# On the mean nearest-neighbour distance, work function and density of states near the Fermi level of films with (110) faces

Listed below are the mean nearest-neighbour distance, work function and density of states near the Fermi level of 10 films with (110) faces, each of them calculated at the PBE level with VASP 6.6.1.

```
crystal,crystal structure,film,mean nearest-neighbour distance (Å),work function (eV),DOS within 0.2 eV of the Fermi level (states/eV per atom)
MgNiBi(110),half-Heusler,11.1 Å,2.6488,4.12,0.49
Ru(110),–,"9 Å, Ru at the surface",2.5884,4.33,1.41
IrTe2(110),C2/m,9.3 Å,2.5838,4.91,0.55
TiAl(110),P4/mmm,10.0 Å,2.7896,4.04,0.90
InAuSn(110),I4mm,11.6 Å,2.8291,4.22,0.42
Al2NiCu(110),P4/mmm,4.1 Å,2.4864,4.67,0.37
LiPb(110),CsCl type,9.9 Å,3.0668,3.70,0.50
TiSi(110),rock salt,7.2 Å,2.5153,4.45,0.93
Fe4Ni3(110),C2/m,11.8 Å,2.4002,4.65,1.01
IrRu(110),P4/mmm,9.6 Å,2.6486,5.22,1.33
```

As a rough tendency, rather than a strict rule, the mean nearest-neighbour distance is smaller for those crystals whose work function is larger. An exception can be seen in IrRu(110) compared with TiSi(110), since IrRu(110) has a larger work function (5.22 eV as opposed to 4.45 eV) but a larger mean nearest-neighbour distance (2.6486 Å as opposed to 2.5153 Å). Another case runs against the trend. Although the work function of IrTe2(110) is larger than that of Fe4Ni3(110) (4.91 eV versus 4.65 eV), the mean nearest-neighbour distance of IrTe2(110) is larger, at 2.5838 Å compared with 2.4002 Å. Within this set, LiPb(110) has the largest mean nearest-neighbour distance, at 3.0668 Å, whereas Fe4Ni3(110) has the smallest mean nearest-neighbour distance, at 2.4002 Å.